**Calculated band gap and formation energy for crystals of space group I-4**

Using VASP 6.6.1 with PBE, the band gap and formation energy were calculated for 9 crystals of space group I-4. The table shows the results. Band gaps calculated with PBE are usually smaller than measured ones. Not all of these crystals are necessarily possible to make, and some exist only on paper. Calculations like these cannot settle that question.

\begin{tabular}{lrr}
\hline
crystal & band gap (eV) & formation energy (eV/atom) \\
\hline
Si2GeSnN4 & 0.000 & -0.218 \\
MgCu2PbTe4 & 0.000 & -0.274 \\
MnGa2S4 & 1.154 & -0.665 \\
AlGaAg2S4 & 1.401 & -0.635 \\
Ga2HgS4 & 1.520 & -0.537 \\
Al4GaP5 & 1.645 & -0.588 \\
LiCdAsO4 & 2.556 & -1.495 \\
CaHfTiPbO6 & 2.590 & -2.836 \\
LaScNb2O8 & 3.464 & -3.089 \\
\hline
\end{tabular}

- On the whole, the band gap is smaller where the formation energy is higher.
- Compare Ga2HgS4 with MnGa2S4. The formation energy of Ga2HgS4 is higher (-0.537 eV/atom against -0.665 eV/atom), while its band gap is larger (1.520 eV against 1.154 eV).
- Grouping the crystals helps here: the 3 that contain oxygen have a mean formation energy of -2.473 eV/atom, the rest a mean of -0.486 eV/atom.